We calculated the shear modulus, elastic constant C11 and formation energy of 13 crystals of four elements with PBE+D3(BJ), using the unnamed code, and collected the results in the table below. Calculations of this kind did not establish whether all of these crystals can be made, and some exist only on paper.

```
crystal,shear modulus (GPa),C11 (GPa),formation energy (eV/atom)
Ta3NbSeS7 (P3m1),37.5,195.4,-1.138
Nb2W2Se7S (P3m1),33.1,173.4,-0.734
WMoTe2Se2 (P-6m2),42.9,167.1,-0.346
LuBiS2O (P4/nmm),30.1,154.8,-1.776
ZrPtSe2S2 (P-3m1),32.8,147.4,-0.950
WSnSeS3 (P3m1),21.7,140.0,-0.432
NbSnSe2S2 (P3m1),24.7,129.5,-0.656
NbWTe2S2 (P-6m2),30.3,127.4,-0.623
ZrHf3P4I4 (P3m1),24.3,98.3,-0.922
TiGePTe2 (R3m),20.2,80.6,-0.364
GaIn3Se3S (P3m1),15.9,71.0,-0.513
Ga2In2TeSe3 (P3m1),16.3,70.1,-0.436
GaTlTeSe (P-6m2),13.5,58.2,-0.223
```

Of the crystals listed, Ta3NbSeS7 had the highest elastic constant C11 (195.4 GPa) and GaTlTeSe the lowest (58.2 GPa). The shear modulus tended to rise with the elastic constant C11.

Against this tendency, the elastic constant C11 of WSnSeS3 (140.0 GPa) exceeded that of NbWTe2S2 (127.4 GPa), while the shear modulus of WSnSeS3, at 21.7 GPa, was lower than that of NbWTe2S2, at 30.3 GPa. Grouping the crystals showed a mean elastic constant C11 of 66.4 GPa for the 3 that contain gallium, against 141.4 GPa for all others.